# Calculated bulk modulus and mean nearest-neighbour distance of crystals with the rock-salt structure

The table below lists the bulk modulus and mean nearest-neighbour distance of 6 crystals with the rock-salt structure. All values were calculated with PBE+SOC in VASP.

<table>
<tr><th>crystal</th><th>bulk modulus (GPa)</th><th>mean nearest-neighbour distance (Å)</th></tr>
<tr><td>MgO</td><td>152.46</td><td>2.123</td></tr>
<tr><td>MgS</td><td>74.77</td><td>2.612</td></tr>
<tr><td>GeS</td><td>64.95</td><td>2.718</td></tr>
<tr><td>MgSe</td><td>61.09</td><td>2.753</td></tr>
<tr><td>GeSe</td><td>58.68</td><td>2.833</td></tr>
<tr><td>MgTe</td><td>46.11</td><td>2.988</td></tr>
</table>

When the crystals are sorted by bulk modulus, they appear in the opposite order to that obtained by sorting them by mean nearest-neighbour distance, without exception. The largest mean nearest-neighbour distance in the table belongs to MgTe, with 2.988 Å, and the smallest mean nearest-neighbour distance to MgO, with 2.123 Å. The series MgO 2.123 Å, MgS 2.612 Å, MgSe 2.753 Å, MgTe 2.988 Å differs in a single element, taken from successive rows of one group, and the mean nearest-neighbour distance grows steadily along it.